### Fermi velocity and density of states near the Fermi level of crystals of space group P4/mmm

Using Quantum ESPRESSO with PBEsol, we calculated the Fermi velocity and density of states near the Fermi level for 8 crystals of space group P4/mmm. The table shows what came out. The mean atomic mass in the table is not a result of the calculations. It follows directly from the formula.

| crystal | mean atomic mass (u) | mean Fermi velocity (×10⁵ m/s) | DOS within 0.2 eV of the Fermi level (states/eV per atom) |
|---|---|---|---|
| Al3Co | 35 | 4.9 | 0.4 |
| NbSe2F | 67 | 5.7 | 0.4 |
| NiSi | 43 | 5.1 | 0.4 |
| Mn2CoAu | 91 | 5.0 | 0.5 |
| TaAlCo2 | 81 | 3.8 | 0.7 |
| TaCo2Rh | 100 | 3.1 | 0.8 |
| TiZnPd2 | 82 | 2.8 | 0.9 |
| Ti2CuRh | 66 | 2.1 | 1.2 |

On the whole, the density of states near the Fermi level goes down as the Fermi velocity goes up: where the Fermi velocity is higher, the density of states near the Fermi level tends to be lower. Mn2CoAu and Al3Co go against this. Although Mn2CoAu has the higher Fermi velocity of the two, 5.0 ×10⁵ m/s against 4.9 ×10⁵ m/s, its density of states near the Fermi level is higher, 0.5 states/eV per atom against 0.4 states/eV per atom.